## Crystals with the rock-salt structure compared by mean nearest-neighbour distance and Fermi velocity

Given: the mean nearest-neighbour distance and Fermi velocity of 14 crystals with the rock-salt structure, as calculated with PBE in GPAW.

```
crystal  mean nearest-neighbour distance (Å)  mean Fermi velocity (×10⁵ m/s)
MoN                                    2.166                           5.890
GaSe                                   2.763                           9.372
SbSe                                   2.994                          10.940
CeO                                    2.499                           1.734
AlSb                                   2.875                           8.795
NiSb                                   2.628                           8.519
GeC                                    2.187                           6.921
RuSi                                   2.445                           3.214
InSb                                   3.063                           9.756
GaSb                                   2.896                          11.292
CoSi                                   2.338                           4.235
WN                                     2.174                           8.122
SnAs                                   2.896                          13.900
CuTe                                   2.744                           9.056
```

Crystals with a larger mean nearest-neighbour distance mostly have a higher Fermi velocity. An exception: CeO has a larger mean nearest-neighbour distance than WN (2.499 Å against 2.174 Å), and still its Fermi velocity of 1.734 ×10⁵ m/s is lower than that of WN, 8.122 ×10⁵ m/s. The mean nearest-neighbour distance of AlSb, 2.875 Å, is close to that of SnAs, 2.896 Å. The Fermi velocity is not: 8.795 ×10⁵ m/s for AlSb, 13.900 ×10⁵ m/s for SnAs.